Computed mean nearest-neighbour distance, effective electron mass and lattice parameter c across crystals of space group P2_1/m

For 7 crystals of space group P2_1/m, the table gives the mean nearest-neighbour distance, effective electron mass and lattice parameter c. These are calculated values, obtained with vdW-DF-cx in SIESTA.

| crystal | mean nearest-neighbour distance (Å) | electron mass (mₑ) | c (Å) |
|---|---|---|---|
| Bi4SeS5 | 2.75 | 0.29 | 11.289 |
| Sb4SeS5 | 2.62 | 0.44 | 11.262 |
| Ge2SeS | 2.53 | 0.24 | 10.762 |
| K2HBrO | 2.05 | 0.42 | 8.503 |
| Na5InSe4 | 2.78 | 0.23 | 8.150 |
| ZnSnO2 | 2.05 | 0.46 | 7.243 |
| MoO3 | 1.78 | 0.94 | 7.230 |

Of all entries, MoO3 has the largest effective electron mass (0.94 mₑ) and Na5InSe4 has the smallest effective electron mass (0.23 mₑ). As a rough rule in this set, the larger the mean nearest-neighbour distance, the smaller the effective electron mass, with some pairs breaking the pattern. A case that breaks the pattern is Bi4SeS5. Its mean nearest-neighbour distance of 2.75 Å is larger than the 2.53 Å of Ge2SeS, and yet its effective electron mass, at 0.29 mₑ, is larger than the 0.24 mₑ of Ge2SeS.